Table of Poisson's ratio and volume per atom, crystals of space group Pm

The table below lists Poisson's ratio and volume per atom for 9 crystals of space group Pm. All values were calculated with SevenNet-l3i5 in SevenNet.

| crystal | Poisson's ratio | volume per atom (Å³) |
|---|---|---|
| NiPd3Si3Ge | 0.4010 | 14.7 |
| HfTiRu2N2 | 0.3761 | 12.3 |
| Mg2Zn5CdO8 | 0.3646 | 12.9 |
| Ge3SnTe2Se2 | 0.3638 | 27.5 |
| Zn6WMoN8 | 0.3583 | 12.6 |
| Zn2Cd2Se3S | 0.3543 | 25.9 |
| Ti4Ni4Si3Ge | 0.3279 | 13.4 |
| Ga4In2Sb5P | 0.2861 | 30.1 |
| Hf4V2C3N3 | 0.2738 | 11.1 |

NiPd3Si3Ge has the highest Poisson's ratio in the table, at 0.4010. Hf4V2C3N3 has the lowest, at 0.2738. There is no clear trend between the volume per atom and the Poisson's ratio here.